## Crystals that contain oxygen and their computed formation energy and mean nearest-neighbour distance

For 11 crystals that contain oxygen, we calculated formation energy and mean nearest-neighbour distance with LDA as implemented in the unnamed plane-wave code, and the results are collected below. The mean atomic mass in the table is not a calculated result: it follows directly from the chemical formula.

| crystal | structure | mean atomic mass (u) | formation energy (eV/atom) | mean nearest-neighbour distance (Å) |
|---|---|---|---|---|
| Hf3NbO8 | Cmmm | 63.03 | -3.52 | 2.15 |
| Ba2ScHfO6 | Fm-3m | 59.41 | -3.43 | 2.22 |
| SiPbO3 | cubic perovskite | 56.66 | -2.19 | 1.99 |
| Ba2ScSnO6 | Fm-3m | 53.43 | -2.89 | 2.21 |
| Ba2ScZrO6 | Fm-3m | 50.68 | -3.41 | 2.23 |
| Ba2ScTiO6 | Fm-3m | 46.35 | -3.36 | 2.14 |
| BaSiO3 | cubic perovskite | 42.68 | -2.98 | 2.03 |
| NbGe3O8 | Cmmm | 36.57 | -1.79 | 1.97 |
| SrSiO3 | cubic perovskite | 32.74 | -3.22 | 1.96 |
| Ti3NbO8 | Cmmm | 30.37 | -3.10 | 2.06 |
| NbSi3O8 | Cmmm | 25.43 | -2.32 | 1.84 |

Looking at the formation energy, NbGe3O8 sits at the top with -1.79 eV/atom, while Hf3NbO8 is at the bottom with -3.52 eV/atom. The mean nearest-neighbour distance and the formation energy tend to move in opposite directions: where the mean nearest-neighbour distance is larger, the formation energy is mostly lower. Look at Ba2ScSnO6 and SrSiO3 to see that the rule is not strict: Ba2ScSnO6 has a larger mean nearest-neighbour distance (2.21 Å against 1.96 Å), but a higher formation energy (-2.89 eV/atom against -3.22 eV/atom). Here the formation energy decreases step by step as one element moves down its group: Ba2ScTiO6 -3.36 eV/atom, Ba2ScZrO6 -3.41 eV/atom, Ba2ScHfO6 -3.43 eV/atom. If we split the table, the 4 crystals that contain scandium average -3.27 eV/atom in formation energy, the remaining ones -2.73 eV/atom. Although NbGe3O8 and SrSiO3 share nearly the same mean nearest-neighbour distance, 1.97 Å and 1.96 Å, their formation energies of -1.79 eV/atom and -3.22 eV/atom are clearly different.